Calculated minimum direct gaps for crystals that contain silicon

For 8 crystals that contain silicon, the minimum direct gaps given here come from PBE calculations run in VASP 6.6.1. Structures used here come from an earlier relaxation with PBEsol. The formula alone fixes the mean atomic mass, so this column is not a computed result.

\begin{tabular}{lrrr}
\hline
crystal & structure & mean atomic mass (u) & minimum direct gap (eV) \\
\hline
SiGeN2O & Cm & 28.9 & 3.473 \\
Si4Ge & C2/m & 37.0 & 0.897 \\
Si5Sn & I-4m2 & 43.2 & 0.294 \\
BaAl2Si2O8 & P-3 & 28.9 & 5.161 \\
Hf3SiO8 & P2/m & 57.6 & 2.993 \\
Si3Ge2 & C2/m & 45.9 & 0.603 \\
SiO2 & P4\_12\_12 & 20.0 & 5.610 \\
ZrSi3O8 & P3m1 & 25.3 & 4.560 \\
\hline
\end{tabular}

A higher mean atomic mass generally goes with a smaller minimum direct gap across these crystals. Compare Hf3SiO8 with Si5Sn: the mean atomic mass is 57.6 u against 43.2 u, while the minimum direct gap is 2.993 eV against 0.294 eV, so the minimum direct gap of Hf3SiO8 is larger despite its higher mean atomic mass. The minimum direct gaps span 0.294 eV (Si5Sn) to 5.610 eV (SiO2). The 5 crystals that contain oxygen have a mean minimum direct gap of 4.359 eV, the others one of 0.598 eV.